### Change in volume per atom, substitution energy and distance to the site's neighbours for a set of vanadium-doped crystals

The calculations used PET-OMat-S in UPET and cover 17 vanadium-doped crystals. For each, the table gives the change in volume per atom, substitution energy and distance to the site's neighbours.

| crystal | crystal structure | defect | change in volume (%) | substitution energy (eV) | mean distance to neighbours (Å) |
|---|---|---|---|---|---|
| Ti2GeC | P6_3/mmc | V-doped, cell of 32 atoms | −0.73 | 0.68 | 2.07 |
| HfTi2N3 | P-3m1 | V-doped, cell of 24 atoms | −0.57 | 1.55 | 2.16 |
| TiMoN2 | C2/m | V-doped, cell of 32 atoms | −0.68 | −1.22 | 2.11 |
| NbSi3C4 | P3m1 | V-doped, cell of 32 atoms | −1.52 | −0.41 | 1.98 |
| MoB2 | R-3m | V-doped, cell of 24 atoms | −1.08 | −0.57 | 2.31 |
| Si5Ge8Sn3 | Pmm2 | V-doped, cell of 32 atoms | 0.51 | 1.74 | 2.48 |
| Hf3TiN4 | Pm-3m | V-doped, cell of 32 atoms | −0.17 | 1.53 | 2.25 |
| Ti5C2N3 | C2/m | V-doped, cell of 30 atoms | −0.73 | 1.11 | 2.13 |
| TaNb2P3 | P-6m2 | V-doped, cell of 24 atoms | −1.31 | 0.68 | 2.49 |
| ZrTi5 | P-6m2 | V-doped, cell of 24 atoms | −2.18 | 0.28 | 2.97 |
| Ta2NbSi6 | C222 | V-doped, cell of 36 atoms | −1.03 | 0.36 | 2.66 |
| Ti2MoSi6 | C222 | V-doped, cell of 36 atoms | −0.39 | 0.15 | 2.63 |
| MoP2 | P6_3/mmc | V-doped, cell of 24 atoms | −0.93 | −0.12 | 2.37 |
| ScN | rock salt | V-doped, cell of 32 atoms | −1.76 | 2.14 | 2.18 |
| TiTaSi4 | F222 | V-doped, cell of 36 atoms | −0.70 | 0.37 | 2.83 |
| Zr4Pd3PtSi4 | Pm | V-doped, cell of 24 atoms | −1.68 | 1.76 | 3.03 |
| AlP | zinc blende | V-doped, cell of 54 atoms | 0.11 | 1.71 | 2.39 |

The distance to the site's neighbours does not follow the substitution energy in any clear way here. The highest substitution energy in the table belongs to V-doped ScN, at 2.14 eV, and the lowest substitution energy to V-doped TiMoN2, at −1.22 eV. We consider neutral defects only. Their energies are computed for atoms exchanged with the pure elements.